Calculated density of states near the Fermi level and maximum atomic spin moment of point defects in crystals that contain aluminium

We list 8 point defects in crystals that contain aluminium in the table below. Each row shows the density of states near the Fermi level and maximum atomic spin moment of one crystal. These values were computed with HSE06 in the unnamed plane-wave code. Before these calculations, the structures were relaxed with another method. That method was r2SCAN.

| crystal | crystal structure | defect | DOS within 0.4 eV of the Fermi level (states/eV per atom) | max. spin moment of an atom (μB) |
|---|---|---|---|---|
| TaAlCo2 | Heusler | middle pair of Ir dopants, cell of 32 atoms | 0.16 | 1.54 |
| Al6Co3NiRu2 | Pmmm | Al-on-Co antisite (site 1 of 2), cell of 24 atoms | 0.19 | 1.46 |
| Sr2AlMoO6 | Fm-3m | Al vacancy, cell of 39 atoms | 0.10 | 0.27 |
| Al2NiO4 | spinel | Zn-doped, cell of 56 atoms | 0.05 | 1.91 |
| TiAlCu2 | Heusler | Mn-doped, cell of 32 atoms | 0.26 | 4.23 |
| Ti3NbAl2N2 | P3m1 | Mn-doped, cell of 32 atoms | 0.31 | 3.87 |
| NbAlCo2 | Heusler | Co-on-Nb antisite, cell of 32 atoms | 0.25 | 2.34 |
| Mn3Al10 | P6_3/mmc | close pair of Ga dopants, cell of 26 atoms | 0.32 | 3.17 |

- No crystal in the table has a maximum atomic spin moment above that of Mn-doped TiAlCu2, which is 4.23 μB. None has a maximum atomic spin moment below that of the Al vacancy in Sr2AlMoO6, which is 0.27 μB.
- Crystals with a higher density of states near the Fermi level mostly have a larger maximum atomic spin moment as well.
- The Al-on-Co antisite in Al6Co3NiRu2 and Zn-doped Al2NiO4 go against this tendency. The density of states near the Fermi level of the Al-on-Co antisite in Al6Co3NiRu2 is higher, at 0.19 states/eV per atom against 0.05 states/eV per atom. Yet its maximum atomic spin moment is smaller, at 1.46 μB against 1.91 μB.
- The comparison of Mn3Al10 (close pair of Ga dopants) with Mn-doped TiAlCu2 also runs against the tendency. The density of states near the Fermi level is 0.32 states/eV per atom for Mn3Al10 (close pair of Ga dopants) and 0.26 states/eV per atom for Mn-doped TiAlCu2, so it is higher for Mn3Al10 (close pair of Ga dopants). The maximum atomic spin moment is 3.17 μB for Mn3Al10 (close pair of Ga dopants) and 4.23 μB for Mn-doped TiAlCu2, so it is smaller for Mn3Al10 (close pair of Ga dopants).